For 11 films with (100) faces, the electron affinity, ionisation energy and band gap were calculated with r2SCAN using GPAW, and the results are collected in the table below. Structural relaxation was done beforehand, with PBE.

\begin{tabular}{lrrrrr}
\hline
crystal & crystal structure & film & electron affinity (eV) & ionisation energy (eV) & band gap (eV) \\
\hline
SiGe(100) & Pnma & 9.8 Å, H-capped & 3.7 & 4.589 & 0.9 \\
BeO(100) & P4\_2/mnm & 11.6 Å & 0.7 & 7.231 & 6.5 \\
Ga3BiAs2(100) & I-4m2 & 8.5 Å & 4.0 & 4.516 & 0.5 \\
SiO2(100) & – & 8 Å, O at the surface & 3.7 & 9.097 & 5.4 \\
GeO2(100) & rutile & 11.2 Å & 6.5 & 8.822 & 2.3 \\
AlGa2P2N(100) & Imm2 & 7.3 Å & 4.6 & 5.374 & 0.8 \\
AlGa2As2P(100) & Imm2 & 8.0 Å & 4.0 & 5.509 & 1.5 \\
Pb6SeS5(100) & C2/m & 19.2 Å & 4.0 & 4.412 & 0.4 \\
Ga2BAs3(100) & Imm2 & 7.6 Å & 4.3 & 5.187 & 0.8 \\
K2PdAs2(100) & Cmcm & 13.2 Å & 2.1 & 2.596 & 0.5 \\
RbAlF4(100) & P4/mbm & 5.2 Å & 1.2 & 7.878 & 6.7 \\
\hline
\end{tabular}

The highest ionisation energy here is that of SiO2(100), 9.097 eV, and the lowest is found for K2PdAs2(100), 2.596 eV. On the whole, the band gap is larger where the ionisation energy is higher. The trend does not hold everywhere. Compare SiO2(100) and RbAlF4(100), with an ionisation energy of 9.097 eV and 7.878 eV respectively. Although SiO2(100) has the higher ionisation energy, its band gap of 5.4 eV is smaller than the 6.7 eV found for RbAlF4(100). Comparing GeO2(100) with BeO(100) gives another counter-example: the ionisation energy of GeO2(100) is 8.822 eV and that of BeO(100) is 7.231 eV, so GeO2(100) has the higher ionisation energy, but its band gap is smaller, at 2.3 eV against 6.5 eV. The mean ionisation energy is 8.383 eV among the 3 crystals that contain oxygen and 5.008 eV among the remainder.